**Table of Young's modulus, elastic constant C44 and lattice parameter a: crystals of space group P422**

Each of the 16 crystals of space group P422 below was calculated with PET-OMat-S in UPET 0.3.1, and the table gives the resulting Young's modulus, elastic constant C44 and lattice parameter a.

```
crystal     Young's modulus (GPa)  C44 (GPa)  a (Å)
HfWTe8                      37.62       8.73   6.64
In8Ni2AgAu                  38.72       6.84   6.76
In8Co2AgAu                  42.93      11.33   6.69
ZrMoTe8                     46.02      11.80   6.62
TaSnS8                      60.60      15.70   5.54
TaSbS8                      73.36      17.45   5.58
TaVSe8                      76.98      25.05   5.94
TaNbSe8                     82.13      28.92   6.02
ZrWSe8                      85.85      26.90   5.99
TaWS8                       95.17      38.23   5.51
TaNbS8                     121.80      41.70   5.51
TaVS8                      127.27      40.62   5.44
Nb8Ni2SiSb                 188.60      84.17   6.27
Nb8AlNi2Si                 202.60      86.10   6.28
ZrHfGe2O8                  205.46      53.18   5.16
Nb8GaNi2Si                 206.86      88.70   6.27
```

In most cases a crystal whose Young's modulus is higher than another's also has an elastic constant C44 that is higher. One case against the tendency: In8Ni2AgAu has a Young's modulus of 38.72 GPa and HfWTe8 one of 37.62 GPa, but the elastic constant C44 of In8Ni2AgAu (6.84 GPa) is lower than that of HfWTe8 (8.73 GPa). With a Young's modulus of 205.46 GPa for ZrHfGe2O8 and 206.86 GPa for Nb8GaNi2Si, the two are close in Young's modulus. Their elastic constants C44, 53.18 GPa and 88.70 GPa, are not. The Young's modulus is highest for Nb8GaNi2Si (206.86 GPa) and lowest for HfWTe8 (37.62 GPa).